Computed density of states near the Fermi level and density for a set of crystals that contain sulfur

For 11 crystals that contain sulfur we collect here the density of states near the Fermi level and density, obtained from calculations with PW91 in SIESTA. Only the mean atomic mass is not a calculated quantity here. It is determined by the chemical formula.

| crystal | structure | DOS within 0.2 eV of the Fermi level (states/eV per atom) | density (g/cm³) | mean atomic mass (u) |
|---|---|---|---|---|
| HgSnS2 | P4/mmm | 0.22 | 7.0 | 95.9 |
| TaInS2 | P-6m2 | 0.37 | 6.9 | 90.0 |
| In2SN | R-3m | 0.25 | 6.4 | 68.9 |
| LaTiSO2 | P4/mmm | 0.39 | 5.4 | 50.2 |
| Cu2AuAsS4 | P-42m | 0.53 | 5.3 | 65.9 |
| TaSnS4 | Cmmm | 0.32 | 5.1 | 71.3 |
| YS | rock salt | 0.46 | 4.7 | 60.5 |
| NbSnS4 | Cmmm | 0.35 | 4.1 | 56.6 |
| ScS | rock salt | 0.54 | 3.6 | 38.5 |
| Ba2CuS3 | P-6 | 0.73 | 3.4 | 72.4 |
| Ti2P4S | P-6m2 | 0.68 | 2.7 | 36.0 |

The density of states near the Fermi level and the density broadly run against each other: where the density of states near the Fermi level is higher, the density is usually lower. One exception is Cu2AuAsS4: its density of states near the Fermi level of 0.53 states/eV per atom is higher than that of NbSnS4 (0.35 states/eV per atom), but its density, 5.3 g/cm³, is higher than the 4.1 g/cm³ of NbSnS4. The density of states near the Fermi level is highest for Ba2CuS3 (0.73 states/eV per atom) and lowest for HgSnS2 (0.22 states/eV per atom). A useful split is between the 3 crystals that contain tin and the others. The mean density of states near the Fermi level is 0.30 states/eV per atom for the former and 0.49 states/eV per atom for the latter.

As a rule, PW91 slightly overestimates volumes, which makes the calculated densities slightly too low.